This table holds mean nearest-neighbour distance and minimum direct gap for 15 crystals of space group R-3, each obtained from LDA calculations run in SIESTA.

<table>
<tr><th>crystal</th><th>mean nearest-neighbour distance (Å)</th><th>minimum direct gap (eV)</th></tr>
<tr><td>CaMgC2O6</td><td>1.473</td><td>5.300</td></tr>
<tr><td>KAlC2O6</td><td>1.484</td><td>4.963</td></tr>
<tr><td>RbAlC2O6</td><td>1.498</td><td>4.829</td></tr>
<tr><td>KTaO3</td><td>2.054</td><td>4.675</td></tr>
<tr><td>MgGeO3</td><td>1.900</td><td>3.962</td></tr>
<tr><td>LiNbO3</td><td>1.929</td><td>3.846</td></tr>
<tr><td>CdTiO3</td><td>1.937</td><td>3.164</td></tr>
<tr><td>Li2WGeO6</td><td>1.902</td><td>3.075</td></tr>
<tr><td>HfSnO3</td><td>2.082</td><td>2.930</td></tr>
<tr><td>Li8PbO6</td><td>1.916</td><td>2.546</td></tr>
<tr><td>TiZnCl6</td><td>2.337</td><td>1.826</td></tr>
<tr><td>AlGaS3</td><td>2.362</td><td>1.803</td></tr>
<tr><td>MgHfSe3</td><td>2.612</td><td>1.688</td></tr>
<tr><td>LiBiO3</td><td>2.084</td><td>1.017</td></tr>
<tr><td>MgTiSe3</td><td>2.535</td><td>0.583</td></tr>
</table>

MgHfSe3 has the largest mean nearest-neighbour distance in the table, 2.612 Å, and CaMgC2O6 the smallest, 1.473 Å. Where the mean nearest-neighbour distance is larger, the minimum direct gap is usually smaller.

Compare KTaO3 with Li2WGeO6: mean nearest-neighbour distance 2.054 Å and 1.902 Å, minimum direct gap 4.675 eV and 3.075 eV. Here the larger mean nearest-neighbour distance comes with the larger minimum direct gap. The mean nearest-neighbour distance barely differs between HfSnO3 (2.082 Å) and LiBiO3 (2.084 Å). The minimum direct gap does: 2.930 eV against 1.017 eV.